Table of volume per atom, elastic constant C13, elastic constant C11 and Poisson's ratio for crystals of three elements

For each of the 10 crystals of three elements below, the volume per atom, elastic constant C13, elastic constant C11 and Poisson's ratio were calculated with PET-MAD-S 1.6, using UPET.

\begin{tabular}{lrrrrr}
\hline
crystal & structure & volume per atom (Å³) & C13 (GPa) & C11 (GPa) & Poisson's ratio \\
\hline
SiGeSn2 & P3m1 & 28.2 & 26 & 96.7 & 0.2772 \\
CuBiN2 & I-42d & 14.5 & 116 & 128.6 & 0.3990 \\
LaAg3B2 & P6/mmm & 15.9 & 91 & 159.9 & 0.3347 \\
Al3CuAg & P3m1 & 16.2 & 59 & 167.4 & 0.3420 \\
SiSn2C5 & P3m1 & 12.3 & 102 & 167.2 & 0.4270 \\
MgSiO3 & R-3 & 8.8 & 70 & 450.2 & 0.2284 \\
YAlN2 & P3m1 & 14.3 & 115 & 198.3 & 0.3606 \\
TiZnI6 & R-3 & 33.8 & 16 & 39.0 & 0.2777 \\
Cu2AgAu & I4/mmm & 14.5 & 113 & 177.6 & 0.3643 \\
ScAgS2 & P-42\_1m & 19.4 & 50 & 113.9 & 0.2814 \\
\hline
\end{tabular}

The Poisson's ratio is highest for SiSn2C5, at 0.4270, and lowest for MgSiO3, at 0.2284. As a rule, though not always, a higher Poisson's ratio comes with a higher elastic constant C13. The tendency does not hold for SiSn2C5 and YAlN2. Although SiSn2C5 has a higher Poisson's ratio (0.4270, against 0.3606 for YAlN2), its elastic constant C13 of 102 GPa is lower than the 115 GPa of YAlN2. Among the 3 crystals that contain copper, the Poisson's ratio averages 0.3684. Among the remaining crystals it averages 0.3124.